The table below holds 6 crystals of space group Pm that contain tellurium. Its columns give the band gap, lattice parameter b and lattice parameter a. The values come from calculations with AM05 in VASP 6.6.1.

| crystal | band gap (eV) | b (Å) | a (Å) |
|---|---|---|---|
| CdHg5Te6 | 0.000 | 4.64 | 8.0008 |
| Hg4TeSe2S | 0.000 | 4.38 | 7.1718 |
| Cd4TeSe2S | 0.425 | 4.35 | 6.1346 |
| Mg4TeSe2S | 1.904 | 4.26 | 6.8491 |
| GaInTeS | 1.097 | 4.03 | 6.0092 |
| Zn4TeSe2S | 0.749 | 4.02 | 6.5963 |

A larger lattice parameter b usually means a smaller band gap in this table. The link is a tendency, not an exact one. An exception appears with Mg4TeSe2S and Zn4TeSe2S. Of the two, Mg4TeSe2S has the larger lattice parameter b: 4.26 Å versus 4.02 Å. Its band gap, however, is larger: 1.904 eV versus 0.749 eV.